**Calculated electron affinity, band gap and ionisation energy of films with (10-10) faces**

Listed below are the electron affinity, band gap and ionisation energy of 8 films with (10-10) faces. All values were calculated at the PW91 level, with GPAW 26.7.0 used throughout. The crystal structures had been relaxed beforehand with PBE.

| crystal | crystal structure | film | electron affinity (eV) | band gap (eV) | ionisation energy (eV) |
|---|---|---|---|---|---|
| AlN(10-10) | – | 14 Å, Al at the surface | 3.0 | 2.7 | 5.7 |
| MgTe(10-10) | wurtzite | 12.0 Å | 3.4 | 2.4 | 5.9 |
| CdZnS2(10-10) | P6_3mc | 3.5 Å | 3.7 | 2.1 | 5.9 |
| ZnTe(10-10) | wurtzite | 7.5 Å | 3.6 | 1.7 | 5.3 |
| Al2GaB3P3N3(10-10) | P31m | 9.6 Å | 3.6 | 1.6 | 5.1 |
| CdTe(10-10) | wurtzite | 8.1 Å | 4.0 | 1.4 | 5.4 |
| Ga5InAs3P3(10-10) | P31m | 18.1 Å | 4.1 | 0.9 | 5.0 |
| Al4InN5(10-10) | – | 14 Å, In at the surface | 4.0 | 0.7 | 4.7 |

A larger band gap is, in most cases, accompanied by a smaller electron affinity. CdZnS2(10-10) goes against this: its band gap is larger than that of Al2GaB3P3N3(10-10) (2.1 eV against 1.6 eV), yet its electron affinity is larger (3.7 eV against 3.6 eV).